# Crystals that contain lanthanum: maximum atomic spin moment and formation energy

We calculated the maximum atomic spin moment and formation energy of 10 crystals that contain lanthanum. The method was PBE, and the program was VASP 6.6.1. The mean atomic mass in the table comes from the formula alone. No calculation was needed for it.

| crystal | structure | max. spin moment of an atom (μB) | mean atomic mass (u) | formation energy (eV/atom) |
|---|---|---|---|---|
| LaCo3PtC | P6/mmm | 0.3 | 87.1 | -0.29 |
| LaAl8Ni4 | I4/mmm | 0.0 | 45.3 | -0.56 |
| La2Mn3Si2 | P2_1/c | 2.8 | 71.3 | -0.27 |
| La6Ni12Ag4Pd | Im-3m | 0.0 | 90.2 | -0.27 |
| KLaCrO4 | Cmcm | 1.8 | 42.0 | -2.38 |
| LaMnFe | Imma | 2.6 | 83.2 | 0.16 |
| LaGa2Ni3 | P-62m | 0.0 | 75.7 | -0.52 |
| LaNdH6 | R-3m | 2.9 | 36.1 | -0.58 |
| La2Mn3Cu9P7 | Pm | 3.7 | 58.6 | -0.47 |
| La3Al7Fe4 | Immm | 0.0 | 59.2 | -0.24 |

Crystals with a higher mean atomic mass tend to have a higher formation energy. The trend is not strict. LaCo3PtC and La3Al7Fe4 run against this trend. LaCo3PtC has the higher mean atomic mass (87.1 u against 59.2 u). Yet its formation energy is lower, at -0.29 eV/atom against -0.24 eV/atom. The formation energy of LaMnFe is the highest in this set, at 0.16 eV/atom. At the other end, KLaCrO4 has a formation energy of -2.38 eV/atom.